## Effective electron mass, effective hole mass and density in crystals that contain tin

For 8 crystals that contain tin, we calculated the effective electron mass, effective hole mass and density with PBEsol, using VASP 6.6.1. The results are collected in the table that follows.

```
crystal               electron mass (mₑ)  hole mass (mₑ)  density (g/cm³)
GeSn3O8 (Cmmm)                     0.179            1.42            6.708
Hf2SiSnO8 (P-1)                    0.477            1.99            7.889
Sr3Sn2O7 (I4/mmm)                  0.325            1.28            5.961
Mg2SnO3 (P-3m1)                    0.444            0.98            5.250
HfGeSn2O8 (Immm)                   0.260            1.57            7.360
Cs2SnPbBr3Cl3 (Cmmm)               0.144            0.09            4.208
ZrTiNi2Sn2 (P-4m2)                 0.616            0.77            7.683
CsRbSnPbCl6 (P2/m)                 0.241            0.19            3.795
```

There is a general tendency in the table for a higher density to go along with a larger effective hole mass. One exception is ZrTiNi2Sn2. Its density of 7.683 g/cm³ is higher than the 6.708 g/cm³ of GeSn3O8, but its effective hole mass, at 0.77 mₑ, is smaller than that of GeSn3O8, at 1.42 mₑ.